## Data for crystals that contain calcium: Debye temperature and elastic constant C13

The table below lists the Debye temperature and elastic constant C13 of 6 crystals that contain calcium, as I calculated them with PBEsol in VASP.

```
crystal            elastic Debye temperature (K)  C13 (GPa)
Ca2MgO3 (P-3m1)                           693.10       67.7
CaZn2P2 (P-3m1)                           425.43       36.2
CaMg2As2 (P-3m1)                          384.37       27.3
CaMg2SbAs (P-3m1)                         325.32       25.4
BaCa2AsP (P4mm)                           175.43       23.2
CaMoSe4 (I4_1/a)                          146.30       29.7
```

Of the crystals listed, Ca2MgO3 has the highest elastic constant C13 (67.7 GPa) and BaCa2AsP the lowest elastic constant C13 (23.2 GPa). Where the elastic constant C13 is higher, the Debye temperature tends to be higher too. One deviation concerns CaMoSe4 and CaMg2SbAs: with 29.7 GPa against 25.4 GPa, CaMoSe4 has the higher elastic constant C13, yet its Debye temperature, 146.30 K, is lower than the 325.32 K of CaMg2SbAs.